For 15 crystals that contain gallium we compute the minimum direct gaps with HSE06@PBE in GPAW. The table gives the values. The crystal structures stem from an earlier relaxation with PBEsol. The column for the mean atomic mass follows from each formula and needs no calculation.

| crystal | structure | mean atomic mass (u) | minimum direct gap (eV) |
|---|---|---|---|
| Ga4SbAsP2 | Pmm2 | 67.19 | 1.1 |
| Sr6GaP5 | P6_3/mcm | 62.53 | 1.7 |
| LaGa2BiO6 | P-3m1 | 58.33 | 4.0 |
| Ga3AsP2 | Imm2 | 57.67 | 2.2 |
| Zr2GaTlO6 | Amm2 | 55.25 | 3.7 |
| GaInN2 | Pmn2_1 | 53.14 | 1.5 |
| Ga3InN4 | Pm | 47.50 | 2.1 |
| Ga3InN4 | P-4m2 | 47.50 | 2.0 |
| Ga2BP3 | Imm2 | 40.53 | 1.9 |
| AlGaS3 | R-3 | 38.58 | 2.8 |
| Ga3ClO4 | P4/mmm | 38.58 | 2.0 |
| Zn2AlGa2InO8 | Pm | 38.57 | 3.4 |
| AlGa5N6 | R3 | 38.30 | 3.6 |
| Al2GaP2N | Cm | 33.27 | 1.2 |
| Al2GaP2N | Imm2 | 33.27 | 1.6 |

The minimum direct gap is largest for LaGa2BiO6, at 4.0 eV, and smallest for Ga4SbAsP2, at 1.1 eV. Comparing the mean atomic mass with the minimum direct gap, we see no consistent pattern.